The table below lists the formation energy, volume per atom and minimum direct gap of 7 crystals of space group P6_3/mmc, calculated with r2SCAN in GPAW 26.7.0.

```
crystal   formation energy (eV/atom)  volume per atom (Å³)  minimum direct gap (eV)
Cs3AuSe                      -0.7219                 55.45                      2.1
Cs3AuS                       -0.7408                 51.37                      2.1
K3Sb                         -0.5555                 42.63                      0.8
AgCl                         -0.5900                 25.36                      1.8
SrAl2As2                     -0.8260                 24.85                      1.2
SrAl2P2                      -0.8679                 22.86                      1.8
CaH2                         -0.6038                 11.11                      2.8
```

If you sort the crystals by formation energy, the volume per atom column shows no clear pattern.